**Calculated surface energy, mean nearest-neighbour distance and work function for films with (10-10) faces that contain magnesium**

Using VASP at the PBE level, we calculated the surface energy, mean nearest-neighbour distance and work function of 9 films with (10-10) faces that contain magnesium. The values are listed below.

```
crystal	crystal structure	film	surface energy (J/m²)	mean nearest-neighbour distance (Å)	work function (eV)
Mg5Au(10-10)	R32	6.2 Å	0.7	2.7746	3.49
Mg3Cd(10-10)	P6_3/mmc	10.9 Å	0.6	3.0760	3.60
LiMg2(10-10)	R32	7.9 Å	0.7	3.0490	3.45
MgSiP2(10-10)	R-3m	7.1 Å	0.8	2.3849	4.69
SrMg2(10-10)	P6_3/mmc	16.8 Å	0.5	3.3309	2.80
Mg5Ge(10-10)	R32	7.8 Å	0.6	2.8328	3.54
Mg2Zn(10-10)	P-62m	13.9 Å	0.7	2.8345	3.52
Mg5In(10-10)	P-62m	9.6 Å	0.7	3.1206	3.50
MgZrN2(10-10)	R-3m	5.6 Å	2.8	2.0111	3.90
```

The work function ranges from 2.80 eV for SrMg2(10-10) to 4.69 eV for MgSiP2(10-10). On the whole, the mean nearest-neighbour distance is smaller where the work function is larger. Mg3Cd(10-10) and Mg5Au(10-10) go against this tendency. The work function is larger for Mg3Cd(10-10) (3.60 eV) than for Mg5Au(10-10) (3.49 eV), whereas the mean nearest-neighbour distance of Mg3Cd(10-10), 3.0760 Å, is larger than that of Mg5Au(10-10), 2.7746 Å. Mg5In(10-10) and LiMg2(10-10) also go against the trend. The work function of Mg5In(10-10) is larger than that of LiMg2(10-10) (3.50 eV and 3.45 eV respectively), but the mean nearest-neighbour distance of Mg5In(10-10), at 3.1206 Å, is larger than the 3.0490 Å found for LiMg2(10-10).